This table covers 9 crystals that contain carbon. It shows the volume per atom, formation energy, elastic constant C11 and Young's modulus of each. The values were computed with PET-OMat-S, using UPET.

```
crystal            volume per atom (Å³)  formation energy (eV/atom)  C11 (GPa)  Young's modulus (GPa)
NbW7C8 (Fm-3m)                    10.60                       0.166      728.3                 468.87
NbCrC2 (P-6m2)                     9.99                      -0.030      499.1                 465.12
ReBC (P6_3mc)                      8.75                       0.206      668.3                 455.97
Zr2HfCN2 (P-3m1)                  12.33                      -1.567      426.9                 365.89
WSi4C5 (R3m)                      10.98                      -0.033      415.9                 327.00
ZrNbCN (P3m1)                     11.81                      -1.053      446.4                 325.46
V3Ga2WC2 (P3m1)                   12.39                      -0.420      311.4                 285.26
InFe3C (Pm-3m)                    11.42                       0.047      288.2                 229.32
Ti4ZnGeC2 (P-6m2)                 13.67                      -0.718      270.7                 206.29
```

The Young's modulus mostly grows with the elastic constant C11. A few crystals may break this pattern. Compare ReBC with NbCrC2. The elastic constant C11 is higher for ReBC, at 668.3 GPa against 499.1 GPa. The Young's modulus of ReBC, 455.97 GPa, is nevertheless lower than that of NbCrC2, 465.12 GPa. Consider the 3 crystals that contain niobium. On average their elastic constant C11 is 557.9 GPa. The other crystals average 396.9 GPa.